**Point defects in crystals that contain selenium: defect formation energy, outward shift of the neighbours and maximum shift of a host atom**

All of the numbers in the following table come from calculations with MACE-MPA-0, run in MACE 0.3.16. They give the defect formation energy, outward shift of the neighbours and maximum shift of a host atom of 10 point defects in crystals that contain selenium.

| crystal | crystal structure | defect | defect formation energy (eV) | mean outward shift of neighbours (Å) | max. shift of a host atom (Å) |
|---|---|---|---|---|---|
| ZnCd5Se5S | P3m1 | Cd vacancy (site 3 of 5), cell of 35 atoms | 2.40 | −0.216 | 0.2 |
| Zn2SeS | Cm | Zn vacancy (site 2 of 6), cell of 23 atoms | 2.94 | −0.149 | 0.2 |
| Bi2Sb2Te4SeS | – | Te vacancy (site 2 of 4), sheet, cell of 19 atoms | 1.38 | −0.068 | 0.3 |
| La2Se2S | P-6m2 | S-on-Se antisite, cell of 35 atoms | −0.11 | −0.067 | 0.3 |
| SnSeS | Imma | S-on-Se antisite, cell of 24 atoms | −0.01 | −0.018 | 0.0 |
| Cs2Se5 | P2_12_12_1 | Cs vacancy (9-fold site), cell of 27 atoms | 2.56 | 0.026 | 0.5 |
| ZnCd3Te3Se | R3m | Cd-on-Zn antisite, cell of 32 atoms | −0.02 | 0.129 | 0.2 |
| MoTeSe | – | Se-on-Mo antisite, sheet, cell of 36 atoms | 3.22 | 0.136 | 0.4 |
| Sn3Se4S2 | – | Sn-on-Se antisite (site 2 of 2), sheet, cell of 27 atoms | 1.13 | 0.155 | 0.7 |
| Bi2Se | P-3m1 | Bi vacancy (site 2 of 4), cell of 35 atoms | 1.30 | 0.281 | 0.9 |

- Of all the crystals listed, the Bi vacancy in Bi2Se has the largest outward shift of the neighbours (0.281 Å) and the Cd vacancy in ZnCd5Se5S the smallest (−0.216 Å).
- There is a clear trend between the outward shift of the neighbours and the maximum shift of a host atom. On the whole, the crystals with a larger outward shift of the neighbours also show a larger maximum shift of a host atom.
- The comparison of the Cd-on-Zn antisite in ZnCd3Te3Se with the Te vacancy in Bi2Sb2Te4SeS goes against the trend. Although the Cd-on-Zn antisite in ZnCd3Te3Se has the larger outward shift of the neighbours of the two, 0.129 Å rather than −0.068 Å, its maximum shift of a host atom is smaller: 0.2 Å against 0.3 Å.
- The tendency also fails for the S-on-Se antisite in SnSeS compared with the Cd vacancy in ZnCd5Se5S. Here the S-on-Se antisite in SnSeS is the crystal with the larger outward shift of the neighbours (−0.018 Å versus −0.216 Å), and still its maximum shift of a host atom is smaller, since it comes to 0.0 Å, whereas the Cd vacancy in ZnCd5Se5S has 0.2 Å.
- If we separate the crystals that contain sulfur from the others, we find a mean outward shift of the neighbours of −0.060 Å for these 6 and 0.143 Å for the remaining ones.

We treat every defect as neutral, and the energies assume that atoms are exchanged with the pure elements.